The table lists density, band gap and mean nearest-neighbour distance for 10 crystals that contain phosphorus. All values were calculated with rev-vdW-DF2 in VASP 6.6.1.

```
crystal     structure  density (g/cm³)  band gap (eV)  mean nearest-neighbour distance (Å)
AlPO4           I-42m            2.796          4.646                               1.6094
Co2AsPSe6          Cm            5.530          0.000                               2.3323
Ga2PCl           P3m1            3.177          0.000                               2.4996
InBSbP            R3m            5.759          0.000                               2.2477
SiPbP2           P3m1            4.712          0.162                               2.3637
TiP2O6F2        P-3m1            2.866          2.332                               1.5643
VMoP2I2         P-6m2            5.367          0.000                               2.5465
AlPSe3            R-3            4.349          0.000                               2.4201
Tl6SbPO6           Cm            8.066          0.542                               2.1054
PHF2       P2_12_12_1            2.250          3.299                               1.5282
```

Crystals with a larger mean nearest-neighbour distance mostly have a smaller band gap. This does not hold for SiPbP2 and InBSbP. SiPbP2 has the larger mean nearest-neighbour distance of the two, 2.3637 Å against 2.2477 Å. Its band gap of 0.162 eV is larger than the 0.000 eV of InBSbP.